For 10 films with (11-20) faces we give the band gap and ionisation energy. All values were computed with rSCAN using VASP 6.6.1. Structural relaxation had been carried out beforehand with PBEsol.

```
crystal            crystal structure    film  band gap (eV)  ionisation energy (eV)
LiAlO2(11-20)                   R-3m   8.4 Å          4.126                     6.2
Mg4TeS3(11-20)                  P3m1   4.2 Å          3.047                     6.1
ZnHgSeS(11-20)                  P3m1  10.1 Å          1.386                     5.9
HgS(11-20)                  wurtzite   4.2 Å          1.765                     5.9
AlInP2(11-20)                   P3m1   8.0 Å          2.044                     5.9
Al2PN(11-20)                     R3m   6.9 Å          1.740                     5.5
MgPbSeS(11-20)                   R3m   8.0 Å          2.129                     5.3
B2SbAs(11-20)                    R3m   7.1 Å          0.524                     5.2
Ge2SnTe2Se(11-20)               P3m1   4.2 Å          0.815                     4.8
BiSb(11-20)                      R3m   8.9 Å          0.207                     4.5
```

The band gap and the ionisation energy tend to rise together. MgPbSeS(11-20) and ZnHgSeS(11-20) go against this: MgPbSeS(11-20) has the larger band gap (2.129 eV against 1.386 eV), yet its ionisation energy is lower (5.3 eV against 5.9 eV). LiAlO2(11-20) has the largest band gap in the table (4.126 eV) and BiSb(11-20) the smallest (0.207 eV). The mean band gap is 2.637 eV over the 3 crystals that contain aluminium and 1.410 eV over the remainder.